Crystals that contain germanium: formation energy and volume per atom

Table below has 11 crystals that contain germanium. Columns: formation energy and volume per atom. All values calculated with LDA in CP2K 2026.2. Not all of these crystals may be possible to make. Calculations of this kind cannot tell. Some are only known on paper.

| crystal | structure | formation energy (eV/atom) | volume per atom (Å³) |
|---|---|---|---|
| Ca2SiGeSn2O10 | C2 | -2.5656 | 12.1 |
| GeSeS | Pc | -0.3104 | 23.7 |
| GeSn3Se6S2 | P-3m1 | -0.3035 | 23.0 |
| Ge2SnN4 | Imma | -0.2168 | 10.7 |
| Ge2BiSbSe5 | Cm | -0.1902 | 25.5 |
| Si3Ge | P2/m | 0.0099 | 20.1 |
| Co2Ni2GePb | P3m1 | 0.1206 | 12.5 |
| GeSn3 | C2/m | 0.1367 | 24.1 |
| SiGe | P1 | 0.1569 | 18.5 |
| Si3GeC2 | P6_3mc | 0.2241 | 12.6 |
| Si2Ge3Pb2C | Cmm2 | 0.4200 | 21.3 |

Largest value of formation energy is for Si2Ge3Pb2C (0.4200 eV/atom). Smallest is for Ca2SiGeSn2O10 (-2.5656 eV/atom). In this table, formation energy does not track volume per atom in any visible way. Average formation energy: -0.7373 eV/atom over the 4 crystals that contain tin, 0.0616 eV/atom over all others.